Take 6 point defects in crystals that contain nitrogen. Their density of states near the Fermi level and maximum atomic spin moment were worked out with LDA in Quantum ESPRESSO, and that is what the table shows.

```
crystal    crystal structure                            defect  DOS within 0.4 eV of the Fermi level (states/eV per atom)  max. spin moment of an atom (μB)
Li5ScTeN2             P4/mmm        Co-doped, cell of 36 atoms                                                      0.166                             1.981
Li6FeNiN4               I222  H interstitial, cell of 25 atoms                                                      0.324                             1.888
Al2InAsN2              I-4m2        Fe-doped, cell of 30 atoms                                                      0.285                             2.991
Nb2Cr2CN                P4mm        Co-doped, cell of 24 atoms                                                      0.558                             0.690
Nb5C2N3                P-6m2                            20% Ti                                                      0.482                             0.003
CrMoN2                  P3m1                            25% Mn                                                      0.560                             1.507
```

Looking across the table, a larger maximum atomic spin moment tends to come with a lower density of states near the Fermi level. The tendency does not hold for every pair. CrMoN2 with 25% Mn has the larger maximum atomic spin moment (1.507 μB against 0.003 μB for Nb5C2N3 with 20% Ti), yet its density of states near the Fermi level of 0.560 states/eV per atom is higher than that of Nb5C2N3 with 20% Ti, at 0.482 states/eV per atom. If you run down the column, Fe-doped Al2InAsN2 has the largest maximum atomic spin moment at 2.991 μB, and Nb5C2N3 with 20% Ti has the smallest at 0.003 μB.